Calculated density, volume per atom and formation energy of crystals of space group I4/mmm

For 9 crystals of space group I4/mmm, density, volume per atom and formation energy were calculated with MACE at the MACE-MPA-0 level, and the results are collected below. As for the mean atomic mass, it is given by the formula rather than computed.

```
crystal	density (g/cm³)	mean atomic mass (u)	volume per atom (Å³)	formation energy (eV/atom)
CaSi2	2.224	32.1	23.95	0.05
TiAl3	3.434	32.2	15.57	-0.41
Ba2SrCaZr4O12	5.310	48.0	15.00	-3.33
RbFe2Bi2	7.985	123.0	25.58	0.17
BaSr2Hf4PbO12	8.218	71.3	14.40	-3.32
Ni2Cu	8.878	60.3	11.28	0.02
Lu2MgO4	9.008	62.6	11.54	-3.22
Co2Cu2Ru	9.545	69.2	12.04	0.22
FeCo2Pd2	9.718	77.3	13.21	0.02
```

- The largest volume per atom in the table belongs to RbFe2Bi2, at 25.58 Å³, and the smallest to Ni2Cu, at 11.28 Å³.
- Where the volume per atom is larger, the density is usually lower.
- The trend does not hold for FeCo2Pd2 and Ni2Cu. Although FeCo2Pd2 has the larger volume per atom (13.21 Å³ against 11.28 Å³), its density is higher: 9.718 g/cm³ against 8.878 g/cm³.
- Although FeCo2Pd2 has the larger volume per atom, it is the denser of the two, because its atoms are heavier on average: 77.3 u against 60.3 u for Ni2Cu. Density is mean atomic mass over volume per atom, so this accounts for the difference.
- Another exception concerns RbFe2Bi2 and TiAl3. With 25.58 Å³ against 15.57 Å³, RbFe2Bi2 has the larger volume per atom of the two, but its density (7.985 g/cm³) is higher than that of TiAl3 (3.434 g/cm³).
- The higher density of RbFe2Bi2 compared with TiAl3 comes from the mean atomic mass, 123.0 u against 32.2 u. That outweighs the larger volume per atom of RbFe2Bi2, since density is mean atomic mass divided by volume per atom.